For this table we calculated the Fermi velocity, mean nearest-neighbour distance and density of states near the Fermi level of 14 crystals of the CsCl type, using mBEEF as implemented in VASP 6.6.1.

| crystal | mean Fermi velocity (×10⁵ m/s) | mean nearest-neighbour distance (Å) | DOS within 0.2 eV of the Fermi level (states/eV per atom) |
|---|---|---|---|
| AlNi | 7.333 | 2.472 | 0.4 |
| VCr | 5.080 | 2.488 | 0.9 |
| CuPt | 3.045 | 2.564 | 1.2 |
| AlRu | 5.834 | 2.568 | 0.7 |
| GaPt | 8.526 | 2.659 | 0.4 |
| AlPt | 9.777 | 2.631 | 0.3 |
| PtRu | 4.238 | 2.648 | 1.3 |
| AgPt | 3.257 | 2.742 | 1.2 |
| VRe | 5.216 | 2.601 | 0.5 |
| VMo | 7.057 | 2.639 | 0.6 |
| FeCo | 5.944 | 2.454 | 0.4 |
| CoNi | 3.930 | 2.432 | 1.0 |
| VRu | 3.268 | 2.580 | 1.6 |
| AgRu | 3.752 | 2.694 | 1.4 |

Knowing the density of states near the Fermi level of a crystal here tells you little about its mean nearest-neighbour distance. The largest mean nearest-neighbour distance in this set belongs to AgPt (2.742 Å). The smallest belongs to CoNi (2.432 Å).